## Cadmium-doped crystals compared by substitution energy and maximum atomic spin moment

I calculated the substitution energy and maximum atomic spin moment for 10 cadmium-doped crystals with r2SCAN, using VASP 6.6.1, and put the results in the table below.

| crystal | crystal structure | defect | substitution energy (eV) | max. spin moment of an atom (μB) |
|---|---|---|---|---|
| FeCo | CsCl type | Cd-doped, cell of 32 atoms | 1.58 | 3.05 |
| Zn2GaNO2 | Cmc2_1 | Cd-doped, cell of 36 atoms | 3.97 | 0.28 |
| MgInAg2F7 | Imma | Cd-doped, cell of 44 atoms | 2.47 | 0.33 |
| Al3CoCuIr | P4mm | Cd-doped, cell of 24 atoms | 1.73 | 0.73 |
| AlNi7 | Fm-3m | Cd-doped, cell of 32 atoms | 2.51 | 0.76 |
| CuBC4N4 | P-43m | Cd-doped, cell of 40 atoms | 2.35 | 0.05 |
| ScN | zinc blende | Cd-doped, cell of 32 atoms | 5.96 | 0.12 |
| SiC | zinc blende | Cd-doped, cell of 54 atoms | 6.08 | 0.19 |
| ScAl2GaN4 | Pm | Cd-doped, cell of 32 atoms | 4.11 | 0.14 |
| Co | fcc | Cd-doped, cell of 27 atoms | 1.60 | 1.92 |

The substitution energy and the maximum atomic spin moment tend to move in opposite directions here. Where the substitution energy is higher, the maximum atomic spin moment is usually smaller. Cd-doped Zn2GaNO2 doesn't fit that tendency. Its substitution energy is higher than that of Cd-doped CuBC4N4 (3.97 eV against 2.35 eV), yet its maximum atomic spin moment is larger (0.28 μB against 0.05 μB). The mean maximum atomic spin moment is 1.90 μB among the 3 crystals that contain cobalt and 0.27 μB among the remaining ones. The maximum atomic spin moment ranges from 0.05 μB for Cd-doped CuBC4N4 up to 3.05 μB for Cd-doped FeCo.